Each row is one of 18 films with (110) faces. The columns hold density of states near the Fermi level and work function. The values come from r2SCAN calculations run in VASP. The crystal structures were relaxed with PBEsol before these calculations.

| crystal | crystal structure | film | DOS within 0.2 eV of the Fermi level (states/eV per atom) | work function (eV) |
|---|---|---|---|---|
| V(110) | bcc | 8.4 Å | 1.464 | 4.944 |
| Ti(110) | fcc | 5.7 Å | 1.370 | 3.285 |
| La2Ni3(110) | Cmce | 4.4 Å | 0.929 | 2.591 |
| ScS(110) | rock salt | 3.6 Å | 0.920 | 2.988 |
| Fe(110) | bcc | 5.9 Å | 0.906 | 4.962 |
| FeNi2Pt(110) | Pmmm | 8.4 Å | 0.852 | 5.116 |
| GaFe3(110) | Fm-3m | 8.0 Å | 0.715 | 4.743 |
| FePd(110) | P4/mmm | 9.4 Å | 0.678 | 4.510 |
| TiFe(110) | – | 12 Å, Fe at the surface | 0.568 | 4.535 |
| AlCo2Cu2(110) | Imm2 | 6.2 Å | 0.562 | 4.746 |
| RuO2(110) | Pa-3 | 5.1 Å | 0.558 | 4.874 |
| MnNi2Sn(110) | Heusler | 6.3 Å | 0.463 | 4.576 |
| LiMg2Pt(110) | Heusler | 11.3 Å | 0.376 | 3.848 |
| CrB4(110) | Immm | 9.7 Å | 0.315 | 5.310 |
| LiBeCuIr(110) | F-43m | 9.8 Å | 0.306 | 3.692 |
| IrO2(110) | Pa-3 | 3.4 Å | 0.293 | 5.067 |
| LiAl(110) | Fd-3m | 11.2 Å | 0.227 | 4.088 |
| Hf4NbC5(110) | I4/mmm | 4.6 Å | 0.220 | 3.035 |

The work function does not follow the density of states near the Fermi level in any clear way here. ScS(110) and Fe(110) are close in density of states near the Fermi level (0.920 states/eV per atom and 0.906 states/eV per atom). They are far apart in work function (2.988 eV and 4.962 eV). The work function ranges from 2.591 eV for La2Ni3(110) to 5.310 eV for CrB4(110).